Crystals of three elements: minimum direct gap and density

The table lists the minimum direct gap and density of 15 crystals of three elements, calculated with rev-vdW-DF2 in CP2K.

```json
[
  {"crystal": "ScAuSn (half-Heusler)", "minimum direct gap (eV)": 1.35, "density (g/cm³)": 8.73},
  {"crystal": "HfGe5N8 (R-3m)", "minimum direct gap (eV)": 0.67, "density (g/cm³)": 7.06},
  {"crystal": "BaSnO3 (cubic perovskite)", "minimum direct gap (eV)": 0.76, "density (g/cm³)": 6.80},
  {"crystal": "ZrHf2Se6 (P-3m1)", "minimum direct gap (eV)": 1.10, "density (g/cm³)": 6.70},
  {"crystal": "GaInN2 (I-42d)", "minimum direct gap (eV)": 0.23, "density (g/cm³)": 6.39},
  {"crystal": "FeAsS (P2_1/c)", "minimum direct gap (eV)": 0.88, "density (g/cm³)": 6.22},
  {"crystal": "NaBiTe2 (R-3m)", "minimum direct gap (eV)": 1.28, "density (g/cm³)": 6.01},
  {"crystal": "Rb2Pd3Se4 (Fddd)", "minimum direct gap (eV)": 0.87, "density (g/cm³)": 5.50},
  {"crystal": "GeSnSe2 (Pmc2_1)", "minimum direct gap (eV)": 0.89, "density (g/cm³)": 5.47},
  {"crystal": "AlAgTe2 (I-42d)", "minimum direct gap (eV)": 1.02, "density (g/cm³)": 5.18},
  {"crystal": "GeSnS2 (Pmc2_1)", "minimum direct gap (eV)": 1.31, "density (g/cm³)": 4.50},
  {"crystal": "CaTiO3 (Amm2)", "minimum direct gap (eV)": 2.78, "density (g/cm³)": 3.85},
  {"crystal": "RbLiSe (P4/nmm)", "minimum direct gap (eV)": 2.24, "density (g/cm³)": 3.54},
  {"crystal": "KLiTe (P4/nmm)", "minimum direct gap (eV)": 2.24, "density (g/cm³)": 3.27},
  {"crystal": "GeH3F (P2_1/c)", "minimum direct gap (eV)": 5.41, "density (g/cm³)": 2.42}
]
```

Across the table the density ranges from 2.42 g/cm³ for GeH3F to 8.73 g/cm³ for ScAuSn. The minimum direct gap and the density tend to move in opposite directions: where the minimum direct gap is larger, the density is usually lower. Compare ScAuSn and Rb2Pd3Se4: the minimum direct gap of ScAuSn is larger (1.35 eV against 0.87 eV), while its density of 8.73 g/cm³ is higher than the 5.50 g/cm³ of Rb2Pd3Se4.